# Point defects in crystals that contain palladium: density of states near the Fermi level, distance to the site's neighbours, maximum atomic spin moment and change in volume per atom

The table covers 10 point defects in crystals that contain palladium. Each row gives the density of states near the Fermi level, distance to the site's neighbours, maximum atomic spin moment and change in volume per atom as calculated with PBEsol in the unnamed code.

```
crystal      crystal structure                                         defect  DOS within 0.4 eV of the Fermi level (states/eV per atom)  mean distance to neighbours (Å)  max. spin moment of an atom (μB)  change in volume (%)
Ni2Pd2SiGe3                 Pm  25% Mn, +3% biaxial strain in the (001) plane                                                       0.39                           2.6513                              2.24                  0.87
MnPd                 CsCl type                     Pt-doped, cell of 32 atoms                                                       0.64                           2.6374                              3.85                  0.02
MnFeNi4Pd2                  Pm                                       12.5% Pt                                                       0.83                           2.5949                              3.57                  0.17
Fe3CoNi4Pd4               Pmm2                                       8.33% Mn                                                       0.84                           2.5833                              3.26                  0.32
Fe6PdPt                 P4/mmm                     Ni-doped, cell of 32 atoms                                                       1.09                           2.5639                              2.70                 -0.20
Fe3Co5Pd2                 P3m1                                       16.7% Cu                                                       1.22                           2.5733                              2.67                 -0.03
Pd                         fcc                                       12.5% Re                                                       1.31                           2.7341                              0.49                 -0.65
Ni5Pd                     C2/m                     Ag-doped, cell of 36 atoms                                                       1.47                           2.5993                              0.75                  1.55
PdPt2                   I4/mmm                     Ni-doped, cell of 27 atoms                                                       1.56                           2.7195                              0.79                 -0.92
Ni5Pd3                      Pm                                       16.7% Co                                                       1.57                           2.5952                              1.93                 -2.36
```

There is a tendency for the maximum atomic spin moment to be smaller where the density of states near the Fermi level is higher. The trend breaks for Fe3CoNi4Pd4 with 8.33% Mn and Ni2Pd2SiGe3 with 25% Mn. Although Fe3CoNi4Pd4 with 8.33% Mn has the higher density of states near the Fermi level of the two (0.84 states/eV per atom and 0.39 states/eV per atom), its maximum atomic spin moment is larger, at 3.26 μB against 2.24 μB. The extremes of the maximum atomic spin moment are Pt-doped MnPd at 3.85 μB and Pd with 12.5% Re at 0.49 μB. Of these crystals, 4 contain iron. Their mean maximum atomic spin moment is 3.05 μB, while the others have a mean of 1.68 μB.